## Calculated band gaps for crystals that contain aluminium

For 9 crystals that contain aluminium, I calculated the band gaps with B3LYP in VASP, and the results are in the table below. Before these calculations, I relaxed the structures with PBEsol. As for the mean atomic mass, that is taken from the formula rather than calculated. Calculations of this kind don't show whether all of these crystals can actually be made, and some of them exist only on paper.

| crystal | structure | band gap (eV) | mean atomic mass (u) |
|---|---|---|---|
| AlInAsP | Pm | 2.2 | 62 |
| GaAl3As4 | P-43m | 2.4 | 56 |
| Ta3Al3N8 | Pm | 3.5 | 53 |
| AlGaAsP | Pmm2 | 2.5 | 51 |
| Al6SbAs3P2 | Cm | 2.5 | 48 |
| AlGaInN3 | P3m1 | 2.4 | 42 |
| ScAl2BiO6 | R3 | 4.6 | 40 |
| Sc3AlGa2N6 | Cm | 4.4 | 32 |
| Al3InN4 | Cm | 4.0 | 31 |

There is a tendency for a larger band gap to come with a lower mean atomic mass. Ta3Al3N8 and AlGaInN3 go the other way. The band gap is 3.5 eV for Ta3Al3N8 and 2.4 eV for AlGaInN3, so larger for Ta3Al3N8, but the mean atomic mass of Ta3Al3N8 is higher, 53 u against 42 u. The same goes for ScAl2BiO6 compared with Al3InN4. Its band gap is larger, 4.6 eV versus 4.0 eV, but its mean atomic mass, at 40 u, is higher than the 31 u of Al3InN4. A mean band gap of 2.4 eV holds for the 4 crystals that contain arsenic, compared with 3.8 eV for the others.